# Computed work function, density of states near the Fermi level, mean nearest-neighbour distance and net spin moment per atom of selected films with (11-20) faces that contain tellurium

Each row of the table is one of 7 films with (11-20) faces that contain tellurium. The columns give the work function, density of states near the Fermi level, mean nearest-neighbour distance and net spin moment per atom. All entries were obtained with PBEsol in VASP 6.6.1.

| crystal | crystal structure | film | work function (eV) | DOS within 0.2 eV of the Fermi level (states/eV per atom) | mean nearest-neighbour distance (Å) | net moment per atom (μB) |
|---|---|---|---|---|---|---|
| MnPdTe2(11-20) | P-3m1 | 8.3 Å | 4.670 | 0.49 | 2.6559 | 0.9 |
| CrAgTeSe(11-20) | R3m | 8.6 Å | 5.081 | 0.44 | 2.4654 | 0.8 |
| Cr3Te2Se(11-20) | P-6m2 | 7.6 Å | 4.299 | 0.49 | 2.6364 | 2.0 |
| MnCrTe2(11-20) | P-3m1 | 4.1 Å | 4.364 | 1.00 | 2.6746 | 1.9 |
| CrFeTe2(11-20) | P-3m1 | 4.0 Å | 4.343 | 1.32 | 2.5803 | 1.2 |
| Cr2SbTe(11-20) | P-6m2 | 8.0 Å | 4.483 | 0.58 | 2.6600 | 1.6 |
| MnFeTe2(11-20) | P-3m1 | 4.1 Å | 4.539 | 1.58 | 2.5900 | 1.5 |

Sorted by work function, the table starts with Cr3Te2Se(11-20) at 4.299 eV. It ends with CrAgTeSe(11-20) at 5.081 eV. In most pairs of crystals, the one with the larger work function has the smaller net spin moment per atom.

An exception appears with Cr2SbTe(11-20) and CrFeTe2(11-20). With 4.483 eV, Cr2SbTe(11-20) has the larger work function, while CrFeTe2(11-20) has 4.343 eV. The net spin moment per atom of Cr2SbTe(11-20), 1.6 μB, is larger than the 1.2 μB of CrFeTe2(11-20). MnCrTe2(11-20) and CrFeTe2(11-20) have nearly the same work function, 4.364 eV and 4.343 eV. Their net spin moments per atom differ clearly, 1.9 μB against 1.2 μB.